### Table of volume per atom, minimum optical phonon frequency and elastic constant C44 for crystals that contain tantalum

The following 9 crystals that contain tantalum were calculated with PET-OMAD-S in UPET 0.3.1, and the table gives their volume per atom, minimum optical phonon frequency and elastic constant C44. The mean atomic mass requires no calculation beyond the formula of each crystal.

```
crystal    structure  volume per atom (Å³)  min. optical phonon at Γ (cm⁻¹)  mean atomic mass (u)  C44 (GPa)
TaVSi2As2       P4mm                 14.96                           125.89                 72.98      109.4
Ta2VC3         P-3m1                 10.23                           100.61                 74.81      216.1
Ta3VN4         P-6m2                 10.13                            95.23                 81.23      188.2
Ta4NbWC6        P3m1                 10.84                            31.25                 89.38      199.4
HfTaWC3         I4mm                 11.07                            85.92                 96.55       86.9
TaNbNi2       P4/mmm                 13.85                           115.75                 97.81       97.0
TaW2N3         P-6m2                 10.29                            82.16                 98.44      116.6
Ta2CdMo      Heusler                 17.32                           101.40                142.56       39.9
Ta3Pt4        I4/mmm                 16.21                            70.64                189.02      120.2
```

Ta2VC3 has the highest elastic constant C44 in this set (216.1 GPa). The lowest value is that of Ta2CdMo (39.9 GPa). Crystals with a higher elastic constant C44 tend to have a smaller volume per atom, though not in every case. A counterexample is Ta3Pt4 against HfTaWC3: its elastic constant C44 is higher (120.2 GPa against 86.9 GPa), but its volume per atom of 16.21 Å³ is larger than the 11.07 Å³ of HfTaWC3. The 3 crystals that contain vanadium have a mean elastic constant C44 of 171.2 GPa. For the others the mean is 110.0 GPa. Calculations of this type do not show that all of these crystals can be made. Some have not been made and exist only on paper.